### Surface energy and mean nearest-neighbour distance calculated for films with (001) faces that contain nickel

For 12 films with (001) faces that contain nickel, the surface energy and mean nearest-neighbour distance were computed at the PBE level with GPAW 26.7.0. The results are collected in the table.

| crystal | crystal structure | film | surface energy (J/m²) | mean nearest-neighbour distance (Å) |
|---|---|---|---|---|
| Al2Ni(001) | Immm | 4.0 Å | 1.510 | 2.6159 |
| NiPd2IrGe2(001) | P-4m2 | 6.4 Å | 1.165 | 2.5702 |
| Ni3Sn4(001) | C2/m | 5.1 Å | 0.805 | 2.5583 |
| NiCu2Sn(001) | Cmcm | 4.3 Å | 0.969 | 2.5341 |
| NiIrRu2Ge2(001) | P-4m2 | 12.5 Å | 1.498 | 2.5239 |
| VNi2(001) | Immm | 11.4 Å | 2.668 | 2.5117 |
| Ga2Ni3Sn2(001) | C2/m | 9.8 Å | 0.784 | 2.4583 |
| Ni(001) | fcc | 5.3 Å | 2.255 | 2.4518 |
| Ni2Cu3(001) | C2/m | 8.0 Å | 2.260 | 2.4495 |
| AlNi(001) | Pmmn | 10.2 Å | 1.216 | 2.4468 |
| NiGe(001) | Pnma | 11.7 Å | 1.393 | 2.3612 |
| NiSi(001) | Pmmn | 9.4 Å | 1.477 | 2.3032 |

Among the crystals listed, Al2Ni(001) has the largest mean nearest-neighbour distance, at 2.6159 Å, and NiSi(001) the smallest, at 2.3032 Å. Within this set of crystals, the mean nearest-neighbour distance shows no evident dependence on the surface energy.